This page collects calculated surface energy, minimum direct gap and ionisation energy for 6 films that contain scandium. The calculations were carried out in VASP 6.6.1 at the PBEsol level.

```
crystal	crystal structure	film	surface energy (J/m²)	minimum direct gap (eV)	ionisation energy (eV)
Sc2GeTe3Se(100)	Imm2	11.4 Å	0.25	0.81	4.8
Sc2BiBrO4(101)	P4/mmm	7.2 Å	0.49	3.03	5.5
Sc2AlGaN4(110)	P4/mmm	4.3 Å	1.12	0.44	3.7
ScGaN2(100)	Pmn2_1	6.7 Å	1.45	2.41	4.6
ScInN2(10-10)	R-3m	3.8 Å	1.77	0.41	4.4
Sc2AlInN4(11-20)	R-3m	4.7 Å	2.56	0.52	3.9
```

Crystals with a larger minimum direct gap tend to have a higher ionisation energy as well. Sc2AlGaN4(110) and ScInN2(10-10) go against this. Although the minimum direct gap of Sc2AlGaN4(110) (0.44 eV) is larger than that of ScInN2(10-10) (0.41 eV), a lower ionisation energy is obtained for Sc2AlGaN4(110): 3.7 eV against 4.4 eV. The ionisation energy of Sc2BiBrO4(101), 5.5 eV, is the highest value in the table. At the other end, 3.7 eV is obtained for Sc2AlGaN4(110).